For 11 crystals that contain phosphorus, the band gaps were obtained from HSE06@PBE calculations in GPAW 26.7.0 and are collected in the following table. Prior to these calculations, all structures were relaxed at the LDA level. The values of the mean atomic mass follow from the formula of each crystal and are not computed quantities.

| crystal | structure | band gap (eV) | mean atomic mass (u) |
|---|---|---|---|
| In3AsP2 | I-4m2 | 1.09 | 80.22 |
| Ga2AsP | Ima2 | 1.86 | 61.34 |
| Ga3AsP2 | I-4m2 | 2.05 | 57.67 |
| NaSnP | P6_3mc | 1.11 | 57.56 |
| NaAg2PS4 | I-42m | 2.84 | 49.74 |
| Zn4Si3GeP8 | P-4 | 1.96 | 41.64 |
| Al3AsP2 | I-4m2 | 2.15 | 36.30 |
| Ca4P2O | I4/mmm | 2.14 | 34.04 |
| AlP | wurtzite | 2.67 | 28.98 |
| GaPO4 | C222_1 | 6.71 | 27.45 |
| AlPO4 | C222_1 | 7.55 | 20.33 |

Of all entries, AlPO4 shows the largest band gap (7.55 eV) and In3AsP2 the smallest (1.09 eV). On the whole, crystals with a higher mean atomic mass are found to have a smaller band gap. An exception is found for NaAg2PS4 and Ca4P2O. The mean atomic mass of NaAg2PS4 is higher (49.74 u against 34.04 u), yet its band gap is larger (2.84 eV against 2.14 eV). For the 3 crystals that contain oxygen, the band gap averages 5.47 eV, against 1.97 eV for all other entries.